# Computed minimum optical phonon frequency, bulk modulus and maximum zone-centre phonon frequency without LO shift of crystals that contain gallium

This table gives computed minimum optical phonon frequency, bulk modulus and maximum zone-centre phonon frequency without LO shift for 13 crystals that contain gallium. The calculations used PET-OMat-S as implemented in UPET.

```
crystal     structure  min. optical phonon at Γ (cm⁻¹)  bulk modulus (GPa)  max. phonon at Γ, no LO shift (cm⁻¹)
Al4Ga4AsN7         Cm                             83.6               148.0                                   774
ScAl2GaN4       P-42m                            201.4               165.9                                   685
Sc5GaN6          C2/m                             80.1               192.1                                   649
YGaIn3N5          R3m                             41.8               119.8                                   633
AlGa2BSb4         R3m                             38.9                52.7                                   521
MnCr3GaSn        P4mm                             99.9               151.4                                   316
Nb3Cr3Ga2        Pmm2                            111.1               159.9                                   302
CaGaCuP2        I-4m2                             92.8                62.8                                   289
Ga2InBi2P       I-4m2                             23.9                39.2                                   263
Zn2GaInNi4       Pmmm                             67.9               138.0                                   255
Ga5Sb4As           Cm                             49.7                46.1                                   231
GaIn3Sb3As         Cm                             32.5                41.2                                   219
Ga3InSb4         P3m1                             29.0                40.6                                   202
```

In most cases, the crystals with a higher minimum optical phonon frequency also have a higher bulk modulus. Compare MnCr3GaSn with Sc5GaN6. The minimum optical phonon frequency is higher for MnCr3GaSn (99.9 cm⁻¹ against 80.1 cm⁻¹). The bulk modulus is lower for MnCr3GaSn (151.4 GPa against 192.1 GPa).